# Calculated elastic constant C44 and band gap of crystals that contain aluminium

Using PBE in VASP, we obtained the elastic constant C44 and band gap of 10 crystals that contain aluminium. The table shows them.

```
crystal           structure  C44 (GPa)  band gap (eV)
LaAlO3     cubic perovskite     151.31           3.49
YAlO3      cubic perovskite     146.51           2.85
AlBiO3     cubic perovskite     135.43           1.49
HfAl2GeO6            P4/mmm     111.73           2.04
AlNiCu2               F-43m     109.40           0.00
Al3BiO6                  R3      73.53           2.72
Li2AlIn             Heusler      47.46           0.00
Al3BiSb2              I-4m2      33.58           0.62
Al4Sb3As               P3m1      24.30           0.22
Ti3AlSi               Pm-3m      23.53           0.00
```

For the 5 crystals that contain oxygen, the band gap averages 2.52 eV. The remaining crystals average 0.17 eV. In most cases, a higher elastic constant C44 goes with a larger band gap. An exception is AlNiCu2. Its elastic constant C44 of 109.40 GPa is higher than the 33.58 GPa of Al3BiSb2. Its band gap of 0.00 eV is smaller than the 0.62 eV of Al3BiSb2.